# Table of formation energy and minimum direct gap for crystals of four elements

We calculate the formation energy and minimum direct gap of 7 crystals of four elements with LDA, using CP2K, and collect the results in the table below.

| crystal | formation energy (eV/atom) | minimum direct gap (eV) |
|---|---|---|
| MgSnB2O6 (R-3) | -2.5315 | 4.091 |
| ZnAlGaSe4 (I-4) | -0.7310 | 1.844 |
| YInAg2Te4 (I-4) | -0.4381 | 1.077 |
| ScAl2Ga2N5 (C2/m) | -1.2369 | 2.205 |
| YSc3GaN5 (R3m) | -1.8922 | 1.080 |
| MgZn3Te2Se2 (P3m1) | -0.5922 | 0.332 |
| ScGeBiTe4 (R3m) | -0.5343 | 0.664 |

Of all entries, YInAg2Te4 shows the highest formation energy (-0.4381 eV/atom) and MgSnB2O6 the lowest (-2.5315 eV/atom). Sort the table by minimum direct gap, and the formation energy mostly decreases along it. YInAg2Te4 does not fit this tendency: its minimum direct gap is larger than that of MgZn3Te2Se2 (1.077 eV against 0.332 eV), yet its formation energy is higher, -0.4381 eV/atom against -0.5922 eV/atom. Compare YInAg2Te4 with YSc3GaN5. Their minimum direct gaps almost match, at 1.077 eV and 1.080 eV, while their formation energies differ clearly, at -0.4381 eV/atom and -1.8922 eV/atom. Split the table into the 3 crystals that contain tellurium and the rest. The mean formation energy is -0.5215 eV/atom in the first group and -1.5979 eV/atom in the second.